## Numerical results for crystals of space group Fm-3m that contain oxygen: density, lattice parameter a, maximum zone-centre phonon frequency without LO shift and minimum optical phonon frequency

The following table holds the density, lattice parameter a, maximum zone-centre phonon frequency without LO shift and minimum optical phonon frequency of 12 crystals of space group Fm-3m that contain oxygen. The values come from calculations in VASP 6.6.1 with PBEsol.

| crystal | density (g/cm³) | a (Å) | max. phonon at Γ, no LO shift (cm⁻¹) | min. optical phonon at Γ (cm⁻¹) |
|---|---|---|---|---|
| Na2NbVO6 | 4.23 | 7.656 | 917 | −318 |
| K2NbSbO6 | 5.13 | 7.958 | 853 | 142 |
| Ba2SnPbO6 | 7.78 | 8.408 | 707 | −130 |
| Sr2SnPbO6 | 6.95 | 8.294 | 769 | −207 |
| Ba2SrSO6 | 6.05 | 8.136 | 742 | 114 |
| Sr2TaAlO6 | 6.76 | 7.778 | 859 | −45 |
| Ca2NbAlO6 | 4.38 | 7.656 | 894 | −194 |
| Ba2LaPO6 | 6.53 | 8.191 | 754 | 116 |
| Sr2LuFeO6 | 6.68 | 7.935 | 776 | −122 |
| Ba2ZrPbO6 | 7.33 | 8.466 | 748 | −103 |
| Sr2SiGeO6 | 5.95 | 7.461 | 808 | 118 |
| ZrHfSn2O6 | 7.20 | 8.225 | 858 | −201 |

- Ba2SnPbO6 shows the highest density in the table, 7.78 g/cm³. The lowest density, 4.23 g/cm³, belongs to Na2NbVO6.
- Crystals with a higher density tend to have a larger lattice parameter a.
- Sr2TaAlO6 and Ba2SrSO6 depart from this tendency. The density of Sr2TaAlO6 is higher (6.76 g/cm³ against 6.05 g/cm³), but its lattice parameter a is smaller (7.778 Å against 8.136 Å).
- The mean density is 4.58 g/cm³ among the 3 crystals that contain niobium and 6.80 g/cm³ among the others.

In the table of phonon frequencies, a negative value stands for an imaginary mode. Such a mode shows that the structure is unstable as given.